The table holds 11 crystals of three elements. It lists their effective hole mass and effective electron mass. GPAW 26.7.0 was used to compute these with LDA. The structures used here come from a relaxation with PBE+D3(BJ). Mean atomic mass is taken from the formula. It is not part of the computed results.

| crystal | hole mass (mₑ) | electron mass (mₑ) | mean atomic mass (u) |
|---|---|---|---|
| GaInS2 (P-6m2) | 0.29 | 0.140 | 62.17 |
| In2SeS (P-1) | 0.30 | 0.238 | 85.17 |
| Sn2SeS3 (P3m1) | 0.59 | 0.334 | 68.76 |
| Al2SeS (P-6m2) | 0.48 | 0.484 | 41.25 |
| Au2WS4 (P-42m) | 0.66 | 0.514 | 100.86 |
| ZnPb2I6 (P3m1) | 0.59 | 0.547 | 137.91 |
| Mo2Se3S (P-3m1) | 0.92 | 0.569 | 76.81 |
| CaCdF4 (P4/nmm) | 1.19 | 0.610 | 38.08 |
| WMoO4 (P-6m2) | 0.47 | 0.648 | 57.30 |
| Y2SeS2 (P-3m1) | 1.32 | 0.894 | 64.18 |
| Pd3P2S8 (P-3m1) | 1.20 | 1.031 | 49.05 |

The effective electron mass ranges from 0.140 mₑ to 1.031 mₑ. The low end is GaInS2. The high end is Pd3P2S8. Crystals with a larger effective electron mass mostly have a larger effective hole mass as well. This is a tendency, not a strict rule. WMoO4 and Au2WS4 go against this tendency. WMoO4 has the larger effective electron mass, 0.648 mₑ against 0.514 mₑ. Yet its effective hole mass is smaller, 0.47 mₑ against 0.66 mₑ.